## Table: band gap and mean nearest-neighbour distance of crystals of space group I4/m

This table gives calculated values of the band gap and mean nearest-neighbour distance for 9 crystals of space group I4/m. All calculations were carried out with r2SCAN in VASP.

| crystal | band gap (eV) | mean nearest-neighbour distance (Å) |
|---|---|---|
| Sr2HfSnO6 | 4.95 | 2.171 |
| Sr2ZrSnO6 | 4.80 | 2.174 |
| Sr2TaInO6 | 4.79 | 2.126 |
| Sr2TiSnO6 | 3.51 | 2.103 |
| Li6Br3N | 2.78 | 2.142 |
| Sc4GaN5 | 0.96 | 2.211 |
| Co2NiPt12 | 0.00 | 2.714 |
| Sr2ZrTaO6 | 0.00 | 2.151 |
| Ti4CrN5 | 0.00 | 2.093 |

Of the crystals in the table, Co2NiPt12 has the largest mean nearest-neighbour distance (2.714 Å) and Ti4CrN5 the smallest mean nearest-neighbour distance (2.093 Å). For this set of crystals, the band gap neither rises nor falls consistently with the mean nearest-neighbour distance. The mean nearest-neighbour distance hardly distinguishes Sr2TaInO6 from Li6Br3N, with 2.126 Å against 2.142 Å. The band gap, by contrast, is 4.79 eV for Sr2TaInO6 and 2.78 eV for Li6Br3N.